Computed electron affinity, ionisation energy and band gap of films with (010) faces

Calculations with WC, run in GPAW 26.7.0, gave the electron affinity, ionisation energy and band gap of 9 films with (010) faces, which are listed in the table. All structures used here had first been relaxed with PBEsol.

```json
[
  {"crystal": "AlGaInP3(010)", "crystal structure": "Cm", "film": "7.9 Å", "electron affinity (eV)": 4.094, "ionisation energy (eV)": 5.4, "band gap (eV)": 1.33},
  {"crystal": "Al2Ga3AsP4(010)", "crystal structure": "Cm", "film": "3.9 Å", "electron affinity (eV)": 3.812, "ionisation energy (eV)": 5.7, "band gap (eV)": 1.88},
  {"crystal": "In3SbAsP(010)", "crystal structure": "Imm2", "film": "10.9 Å", "electron affinity (eV)": 4.035, "ionisation energy (eV)": 4.6, "band gap (eV)": 0.55},
  {"crystal": "Ta2O5(010)", "crystal structure": "Cmmm", "film": "6.5 Å", "electron affinity (eV)": 3.991, "ionisation energy (eV)": 5.7, "band gap (eV)": 1.68},
  {"crystal": "Mg2ZnHg2Te5(010)", "crystal structure": "Cm", "film": "4.5 Å", "electron affinity (eV)": 3.326, "ionisation energy (eV)": 5.4, "band gap (eV)": 2.09},
  {"crystal": "SnS(010)", "crystal structure": "Pnma", "film": "4.0 Å", "electron affinity (eV)": 3.855, "ionisation energy (eV)": 5.1, "band gap (eV)": 1.20},
  {"crystal": "Cd3Se2S(010)", "crystal structure": "Imm2", "film": "19.1 Å", "electron affinity (eV)": 4.745, "ionisation energy (eV)": 5.7, "band gap (eV)": 0.99},
  {"crystal": "Sb4Te5Se(010)", "crystal structure": "C2/m", "film": "4.2 Å", "electron affinity (eV)": 3.701, "ionisation energy (eV)": 4.8, "band gap (eV)": 1.14},
  {"crystal": "Ga2InP3(010)", "crystal structure": "Imm2", "film": "5.9 Å", "electron affinity (eV)": 5.185, "ionisation energy (eV)": 5.4, "band gap (eV)": 0.18}
]
```

On the whole, the band gap was smaller where the electron affinity was larger, although the tendency was not strict. Ta2O5(010) did not follow this tendency. Its electron affinity was larger than that of Sb4Te5Se(010) (3.991 eV against 3.701 eV), yet its band gap was larger, at 1.68 eV against 1.14 eV. Although their electron affinity was almost equal, at 4.094 eV for AlGaInP3(010) and 4.035 eV for In3SbAsP(010), the band gap differed clearly, with 1.33 eV for AlGaInP3(010) and 0.55 eV for In3SbAsP(010). The band gap ranged from 0.18 eV for Ga2InP3(010) to 2.09 eV for Mg2ZnHg2Te5(010), so these two crystals had the smallest and the largest band gap in the set. A mean band gap of 0.69 eV was found for the 3 crystals that contain indium, and one of 1.50 eV for all others.